**Computed band gaps for crystals that contain sulfur**

This report covers 12 crystals that contain sulfur. Their band gaps were obtained from G0W0@r2SCAN calculations carried out in VASP and are given in the following table. All calculations start from structures that had previously been relaxed with r2SCAN+D3(BJ). The column for mean atomic mass requires no calculation, since it is determined by the formula.

| crystal | band gap (eV) | mean atomic mass (u) |
|---|---|---|
| AlPS4 (I222) | 4.5 | 31.0 |
| BPS4 (I222) | 3.8 | 28.3 |
| InPS4 (I222) | 3.8 | 45.7 |
| GaInSeS2 (Cmc2_1) | 2.6 | 65.5 |
| Sn3SeS5 (R3) | 2.3 | 66.2 |
| Hf3SeS5 (R3) | 2.1 | 86.1 |
| AlIn7S8 (Cm) | 2.1 | 68.0 |
| ZrS2 (R-3m) | 1.9 | 51.8 |
| Zr3SeS5 (R3) | 1.8 | 57.0 |
| Zr2Sn2SeS7 (P3m1) | 1.6 | 60.3 |
| H6C14SN2OF2 (P-1) | 1.4 | 11.1 |
| WMoS4 (Cm) | 1.3 | 68.0 |

The values of band gap are bounded by those of AlPS4 and WMoS4, at 4.5 eV and 1.3 eV respectively. The values of mean atomic mass and band gap do not appear to be related in any systematic way here. Averaged over the 3 crystals that contain phosphorus, the band gap is 4.0 eV. For the remaining crystals the mean is 1.9 eV.